## Molybdenum-doped crystals that contain oxygen: distance to the site's neighbours and change in volume per atom

The distance to the site's neighbours and change in volume per atom of 16 molybdenum-doped crystals that contain oxygen were calculated with SevenNet-0 in SevenNet and are gathered in the table that follows.

\begin{tabular}{lrrrr}
\hline
crystal & crystal structure & defect & mean distance to neighbours (Å) & change in volume (\%) \\
\hline
Ba3LiRu2O9 & P6\_3/mmc & Mo-doped, cell of 30 atoms & 1.9652 & 0.569 \\
Ba3SrNb2O9 & P-3m1 & Mo-doped, cell of 30 atoms & 1.9058 & -0.806 \\
TaBO4 & I4\_1/amd & Mo-doped, cell of 36 atoms & 2.0933 & 0.556 \\
V2ZnO6 & C2 & Mo-doped, cell of 36 atoms & 1.7619 & 1.441 \\
LaTaO4 & P2\_1/c & Mo-doped, cell of 24 atoms & 2.0133 & -0.080 \\
In2O3 & R-3c & Mo-doped, cell of 30 atoms & 2.1763 & -0.349 \\
Ta2O5 & Cmmm & Mo-doped, cell of 28 atoms & 1.9965 & 0.223 \\
Li2TaNbO6 & R3 & Mo-doped, cell of 40 atoms & 1.9981 & -0.406 \\
Nb2Cu3O8 & P-1 & Mo-doped, cell of 26 atoms & 1.9858 & -0.918 \\
TaNbO5 & Pm & Mo-doped, cell of 28 atoms & 1.9891 & 0.083 \\
KNbO3 & R3m & Mo-doped, cell of 35 atoms & 1.9347 & -0.384 \\
ScTaO4 & P2/c & Mo-doped, cell of 24 atoms & 2.0124 & -0.309 \\
Li2NbBiO6 & R3 & Mo-doped, cell of 40 atoms & 1.9749 & -0.353 \\
YScTa2O8 & P2 & Mo-doped, cell of 24 atoms & 2.0202 & -0.321 \\
IrWO4 & Cmmm & Mo-doped, cell of 24 atoms & 2.0854 & 0.179 \\
NbAlO4 & Cmmm & Mo-doped, +2\% biaxial strain in the (001) plane, cell of 24 atoms & 2.0013 & -0.543 \\
\hline
\end{tabular}

Whatever the change in volume per atom, the distance to the site's neighbours varies without any evident dependence on it in this set. At 2.1763 Å, the distance to the site's neighbours of Mo-doped In2O3 is the largest listed, whereas that of Mo-doped V2ZnO6, at 1.7619 Å, is the smallest.